**Table of mean nearest-neighbour distance, maximum zone-centre phonon frequency without LO shift and minimum optical phonon frequency: crystals that contain hafnium**

The table below lists the mean nearest-neighbour distance, maximum zone-centre phonon frequency without LO shift and minimum optical phonon frequency of 11 crystals that contain hafnium, all calculated with PET-OMat-S in UPET.

```
crystal        structure  mean nearest-neighbour distance (Å)  max. phonon at Γ, no LO shift (cm⁻¹)  min. optical phonon at Γ (cm⁻¹)
Hf3WO8              P2/m                               2.0839                                   765                           -390.8
HfTa3Al2C2          P3m1                               2.3632                                   654                             57.0
HfFe2PbO6            R32                               2.0339                                   654                           -234.9
Hf3Ti3N4             R32                               2.1581                                   629                            116.4
Hf2RuWN4            Pmmm                               2.2062                                   591                           -133.9
HfTi2N3            P-3m1                               2.1677                                   542                            127.2
Hf2AlN          P6_3/mmc                               2.4215                                   526                             52.9
HfTa2N3            P-6m2                               2.2535                                   463                             57.9
ZrHfSi2             Pmm2                               2.6228                                   385                            -70.1
SrHfRu2Ge2        Pmn2_1                               2.6287                                   244                             54.9
HfPdSn      half-Heusler                               2.7541                                   181                            142.9
```

Crystals with a higher maximum zone-centre phonon frequency without LO shift tend to have a smaller mean nearest-neighbour distance, though not in every case. The trend does not hold for HfTa3Al2C2 and HfTi2N3. HfTa3Al2C2 has a higher maximum zone-centre phonon frequency without LO shift than HfTi2N3 (654 cm⁻¹ and 542 cm⁻¹). Its mean nearest-neighbour distance of 2.3632 Å is still larger than the 2.1677 Å of HfTi2N3. The mean nearest-neighbour distance spans from 2.0339 Å for HfFe2PbO6 up to 2.7541 Å for HfPdSn.

A quick reminder about the table: imaginary phonon frequencies are listed as negative numbers, and any of them means the structure is not stable in this form.